## Calculated maximum shift of a host atom and defect formation energy of point defects in crystals that contain sulfur

The table lists the calculated maximum shift of a host atom and defect formation energy of 11 point defects in crystals that contain sulfur, obtained at the MACE-MPA-0+D3(BJ) level with MACE.

```
crystal     crystal structure                                                                       defect  max. shift of a host atom (Å)  defect formation energy (eV)
Sn4Se3S5                   Cm                             S-on-Se antisite (site 2 of 2), cell of 24 atoms                            0.0                          -0.2
WMoTe2S2                P-6m2  H interstitial, −0.75% biaxial strain in the (0001) plane, cell of 25 atoms                            0.0                           0.1
W3MoS8                   Pmm2                                    W vacancy (site 2 of 3), cell of 23 atoms                            0.1                           4.8
GeSn2Se4S2                  –            Ge-on-Sn antisite (next to 3 S and 3 Se), sheet, cell of 27 atoms                            0.1                           0.7
AlGaS3                    R3c                                                 Ga vacancy, cell of 39 atoms                            0.2                           3.2
In4Se3S                  P3m1                                                  S vacancy, cell of 31 atoms                            0.2                           2.7
Mo4TeSeS6                P3m1                                    S vacancy (site 2 of 6), cell of 35 atoms                            0.2                           3.1
Zn6Te2SeS3               Pmm2                                             H interstitial, cell of 25 atoms                            0.3                           1.4
Al2SeS                  P-6m2                                           Al-on-S antisite, cell of 32 atoms                            0.4                           3.8
Na3AgS2                  Ibam                                                  S vacancy, cell of 23 atoms                            0.6                           3.9
TiSnSeS3                 P3m1                                                 Ti vacancy, cell of 23 atoms                            0.7                           6.3
```

The 3 crystals that contain molybdenum had a mean maximum shift of a host atom of 0.1 Å, the rest one of 0.3 Å. Where the defect formation energy was higher, the maximum shift of a host atom was usually larger too. The tendency did not hold for the W vacancy in W3MoS8 and the H interstitial in Zn6Te2SeS3. Although the W vacancy in W3MoS8 had the higher defect formation energy, 4.8 eV against 1.4 eV, its maximum shift of a host atom was smaller (0.1 Å against 0.3 Å).

All defects were treated as neutral. Their energies assumed that atoms were exchanged with the pure elements.